Density of states near the Fermi level and maximum atomic spin moment across crystals of three elements

This table covers 8 crystals of three elements. Its columns give the density of states near the Fermi level and maximum atomic spin moment, computed with PBE using CP2K. The geometries were fixed in advance. They had been relaxed with rVV10.

```
crystal,structure,DOS within 0.2 eV of the Fermi level (states/eV per atom),max. spin moment of an atom (μB)
CoSBr,Pmmn,0.3,0.05
Re2TeS3,P3m1,0.8,0.42
ReMoS4,P-6m2,0.5,0.54
ReTeSe,P-3m1,0.7,0.80
ReSn2S6,P-3m1,0.3,1.01
VSnS4,C2/m,0.5,1.15
HfVS4,C2/m,0.5,1.36
TiVTe4,P2/m,0.6,1.95
```

For these crystals, the density of states near the Fermi level and the maximum atomic spin moment show no clear link. Now split the table. 3 crystals contain tellurium. Their mean density of states near the Fermi level is 0.7 states/eV per atom. The others average 0.4 states/eV per atom.